Calculations with LDA in the unnamed plane-wave code gave the change in volume per atom, distance to the site's neighbours and density of states near the Fermi level of 18 point defects in crystals that contain germanium, which are listed in the table.

```
crystal      crystal structure                                                              defect  change in volume (%)  mean distance to neighbours (Å)  DOS within 0.4 eV of the Fermi level (states/eV per atom)
Ni4Si3Ge                    Pm                                          Pb-doped, cell of 32 atoms                  2.61                             2.59                                                      0.281
Ni2Ge                 P6_3/mmc                                          Pd-doped, cell of 36 atoms                  1.45                             2.57                                                      0.550
BaGe                      Cmcm                                           K-doped, cell of 32 atoms                 −0.12                             3.77                                                      0.428
SiGe2C                     R3m                                          Sb-doped, cell of 28 atoms                  3.20                             2.15                                                      0.189
Si3Ge4Sn                  P3m1                                           P-doped, cell of 32 atoms                 −0.53                             2.49                                                      0.137
Si4Ge2C                     Cm                                          Co-doped, cell of 28 atoms                 −2.65                             1.84                                                      0.156
Si4Ge3C                  P-43m                                           P-doped, cell of 64 atoms                 −0.38                             2.31                                                      0.118
WSiGe                     Cmmm                                          As-doped, cell of 36 atoms                  0.65                             2.68                                                      0.216
Sc4Co7Ge6                Im-3m                                                            16.7% Si                 −0.80                             2.33                                                      0.587
Pt2SiGe                 Pmc2_1                                          Ga-doped, cell of 32 atoms                 −0.28                             2.63                                                      0.244
SiGe2Sn                   P3m1  Nb-doped, +2% biaxial strain in the (0001) plane, cell of 36 atoms                  0.12                             2.50                                                      0.187
CoNiPd2Ge4                  Pm                                                              25% Ga                 −0.53                             2.55                                                      0.374
Si4GeSn3                 P-43m                                          Bi-doped, cell of 32 atoms                  2.51                             2.71                                                      0.133
GeSn3                     P2/m                                                            8.33% Ga                 −3.11                             2.57                                                      0.188
CoNiGe2                 Pmc2_1                                                            12.5% Li                  0.52                             2.55                                                      0.371
Si2Ge3C                   Imm2                                                            6.67% Bi                  2.75                             2.53                                                      0.119
GeSn               zinc blende                                                            6.25% In                 −0.17                             2.59                                                      0.117
Si3Ge3Sn2C2                R3m                                          In-doped, cell of 30 atoms                 −0.05                             2.27                                                      0.158
```

Of all entries, K-doped BaGe gave the largest distance to the site's neighbours (3.77 Å) and Co-doped Si4Ge2C the smallest (1.84 Å). The distance to the site's neighbours and the density of states near the Fermi level showed no evident connection across these crystals.